The table below collects the lattice parameter c, volume per atom and density for 7 crystals with the rutile structure, computed with PET-OMat-S in UPET. Mean atomic mass is different: there is no calculation behind it, just the chemical formula.

| crystal | mean atomic mass (u) | c (Å) | volume per atom (Å³) | density (g/cm³) |
|---|---|---|---|---|
| Ru2N | 72.05 | 2.90 | 11.7 | 10.2 |
| SnO2 | 50.24 | 3.24 | 12.6 | 6.6 |
| NbO2 | 41.63 | 2.95 | 12.3 | 5.6 |
| MnO2 | 28.98 | 2.94 | 9.8 | 4.9 |
| CoF2 | 32.31 | 3.19 | 12.1 | 4.4 |
| FeF2 | 31.28 | 3.32 | 12.8 | 4.1 |
| CaSi2 | 32.08 | 6.03 | 31.6 | 1.7 |

If we look down the density column, Ru2N has the highest density, 10.2 g/cm³, while CaSi2 has the lowest density, 1.7 g/cm³. There's a trend here: go to a larger lattice parameter c and the density tends to be lower.

Take SnO2 and MnO2, though. The lattice parameter c of SnO2 is larger, 3.24 Å to 2.94 Å, but its density, at 6.6 g/cm³, is higher than the 4.9 g/cm³ of MnO2. Similar lattice parameter c doesn't mean similar density, as Ru2N (2.90 Å) and MnO2 (2.94 Å) show with a density of 10.2 g/cm³ and 4.9 g/cm³ respectively.